# Calculated minimum direct gaps for crystals of space group Fm-3m

The table holds calculated minimum direct gaps. It covers 17 crystals of space group Fm-3m. The calculations used HSE03 in VASP 6.6.1. Structures: relaxed first with PBEsol, a separate method. The mean atomic mass is taken directly from the formula.

| crystal | minimum direct gap (eV) | mean atomic mass (u) |
|---|---|---|
| Rb2InAgBr6 | 1.0 | 87.3 |
| BaSrHf2O6 | 4.9 | 67.8 |
| Cs2YAgCl6 | 5.4 | 67.5 |
| Rb2GaAuCl6 | 0.2 | 65.0 |
| Ba2ScTaO6 | 4.4 | 59.7 |
| SrCaHf2O6 | 5.0 | 58.1 |
| Cs2YAgF6 | 5.2 | 57.7 |
| Ba2TiSnO6 | 4.3 | 53.7 |
| BaTi2PbO6 | 3.0 | 53.6 |
| BaSrZr2O6 | 4.5 | 50.3 |
| K2CuSbCl6 | 2.7 | 47.6 |
| SrCaSn2O6 | 3.0 | 46.1 |
| K2CuAsCl6 | 2.6 | 42.9 |
| BaSrTi2O6 | 3.0 | 41.7 |
| Cs2LiAlH6 | 3.6 | 30.6 |
| Na3P | 1.2 | 25.0 |
| K2NaAlF6 | 9.1 | 24.2 |

In this table the minimum direct gap and the mean atomic mass show no clear relation.